The table lists the density and volume per atom of 8 crystals that contain indium, calculated with PET-MAD-S 1.6 in UPET. No calculation is needed for the mean atomic mass, which follows from the formula.

```
crystal	density (g/cm³)	mean atomic mass (u)	volume per atom (Å³)
GaIn3Te3S (P1)	6.30	104	27.3
GaInAs2 (Pmc2_1)	5.43	84	25.6
AlIn2As3 (Cmc2_1)	5.03	80	26.5
MgIn (Amm2)	5.06	70	22.8
AlIn3AsP3 (Pmmm)	5.55	67	20.2
Na2In2GeS6 (Cc)	3.18	49	25.6
ScInB2O6 (R-3)	4.50	28	10.2
Al2InB3N6 (P31m)	4.43	24	8.9
```

The volume per atom ranges from 8.9 Å³ for Al2InB3N6 to 27.3 Å³ for GaIn3Te3S. Where the volume per atom is larger, the mean atomic mass is mostly higher too. A counterexample is Na2In2GeS6, whose volume per atom of 25.6 Å³ is larger than the 22.8 Å³ of MgIn, while its mean atomic mass, 49 u, is lower than the 70 u found for MgIn.